Below, the Young's modulus and mean nearest-neighbour distance are listed for 8 crystals of four elements. These values were obtained from calculations with SevenNet-0 in SevenNet. The mean atomic mass is not a result of the calculations but follows directly from the formula.

| crystal | structure | mean atomic mass (u) | Young's modulus (GPa) | mean nearest-neighbour distance (Å) |
|---|---|---|---|---|
| Mn4AlGaC2 | P-6m2 | 43 | 126.14 | 2.1260 |
| In4Sb2AsP | Pc | 101 | 32.67 | 2.6763 |
| AlInCdO4 | R3m | 45 | 96.93 | 2.0178 |
| Sc2FeBiO6 | R3 | 45 | 145.78 | 2.0920 |
| LiNi3Cu3Sn | Amm2 | 62 | 102.81 | 2.5283 |
| Zn2Hg2SeS3 | P3m1 | 88 | 41.12 | 2.4502 |
| Sc3GaInN5 | R3m | 39 | 182.29 | 2.2350 |
| AlInAsP | Pmn2_1 | 62 | 69.44 | 2.4684 |

The highest Young's modulus in the table is found for Sc3GaInN5 (182.29 GPa), and the lowest for In4Sb2AsP (32.67 GPa). Where the Young's modulus is higher, the mean atomic mass is mostly lower. This does not hold for Sc2FeBiO6 and Mn4AlGaC2. The Young's modulus of Sc2FeBiO6 is higher (145.78 GPa against 126.14 GPa), but its mean atomic mass is higher, at 45 u against 43 u.